### Point defects in crystals that contain germanium and their change in volume per atom and distance to the site's neighbours

Here we collect 10 point defects in crystals that contain germanium. For each one the table gives the change in volume per atom and distance to the site's neighbours, calculated with PET-OMat-S using UPET 0.3.1.

```
crystal	crystal structure	defect	change in volume (%)	mean distance to neighbours (Å)
Na2GeO3	Cmc2_1	Ga-doped, cell of 36 atoms	0.81	1.873
GeSnO4	P-42_1m	25% V	-2.54	1.977
TiGeO4	Cmmm	Sc-doped, cell of 24 atoms	2.38	2.077
Mg2SiGeN4	Pc	In-doped, cell of 32 atoms	3.12	2.126
Si4GeC3	Pm	Ga-doped, cell of 32 atoms	0.98	2.138
Si4Ge7Sn3	R3m	14.3% C	-8.12	2.282
SiGe	zinc blende	12.5% Ga	1.21	2.441
Fe3Ge	Fm-3m	Ga-doped, cell of 32 atoms	0.25	2.490
Ru5Si4Ge	R-3m	25% Al	0.72	2.579
CoGe	P2_13	As-doped, cell of 32 atoms	0.31	2.675
```

We do not see any clear link between change in volume per atom and distance to the site's neighbours for these crystals. As-doped CoGe comes out on top in distance to the site's neighbours, at 2.675 Å, while Ga-doped Na2GeO3 sits at the bottom with 1.873 Å.